## Data brief: maximum zone-centre phonon frequency without LO shift and elastic constant C13 of crystals that contain cobalt

Below are 11 crystals that contain cobalt with their maximum zone-centre phonon frequency without LO shift and elastic constant C13. All values were calculated with MACE-MPA-0 using MACE.

| crystal | max. phonon at Γ, no LO shift (cm⁻¹) | C13 (GPa) |
|---|---|---|
| MnCo4Ni3 (P-4m2) | 242.26 | 137.56 |
| Co5Ru3 (P3m1) | 255.22 | 110.61 |
| La2CoNiTe6 (R-3) | 161.91 | 46.18 |
| Ca2Co2O5 (P4/mmm) | 478.19 | 64.87 |
| FeCo3Pt4 (P-4m2) | 223.81 | 191.22 |
| Co3AgW2 (R-3m) | 377.83 | 162.33 |
| HfAl8Co4 (I4/mmm) | 411.60 | 57.07 |
| CoIr2Si6 (P-3m1) | 356.01 | 154.86 |
| Al2Co6C (P4/mmm) | 612.34 | 167.26 |
| NbCo2Ru (P4/mmm) | 206.14 | 196.82 |
| Fe2Co2Ni (R3m) | 242.62 | 83.51 |

Sorting by elastic constant C13 does not bring the maximum zone-centre phonon frequency without LO shift into any clear order.